This table covers 10 films with (11-20) faces that contain palladium. It gives their work function, surface energy and mean nearest-neighbour distance, calculated with PBEsol. The program was VASP 6.6.1.

```
crystal          crystal structure    film  work function (eV)  surface energy (J/m²)  mean nearest-neighbour distance (Å)
MnPdTe2(11-20)               P-3m1   4.1 Å                 4.6                  0.381                                2.628
PdTe2(11-20)             CdI2 type   4.0 Å                 4.3                  0.614                                2.560
InPdSn2(11-20)               P-3m1   4.5 Å                 4.4                  0.736                                2.697
Ag2PdSn(11-20)                P3m1   9.2 Å                 4.4                  0.772                                2.684
PdTeSe(11-20)                 P3m1   7.9 Å                 4.7                  0.827                                2.548
PdBi(11-20)              NiAs type  10.7 Å                 4.4                  0.849                                2.762
NiPdSi4(11-20)                R-3m   7.9 Å                 4.7                  1.080                                2.359
NiAuPdSn(11-20)               P3m1   8.0 Å                 4.7                  1.183                                2.502
AuPd(11-20)                WC type   5.6 Å                 5.3                  1.614                                2.684
PdIr(11-20)                   R-3m   8.2 Å                 5.0                  2.575                                2.613
```

- The surface energy is highest for PdIr(11-20), 2.575 J/m², and lowest for MnPdTe2(11-20), 0.381 J/m².
- As a rule, the surface energy is higher where the work function is larger. The rule is not strict.
- Compare MnPdTe2(11-20) and InPdSn2(11-20). The work function of MnPdTe2(11-20) is larger: 4.6 eV against 4.4 eV. But its surface energy is lower: 0.381 J/m² against 0.736 J/m².
- The mean surface energy is 0.607 J/m² for the 3 crystals that contain tellurium, and 1.258 J/m² for the rest.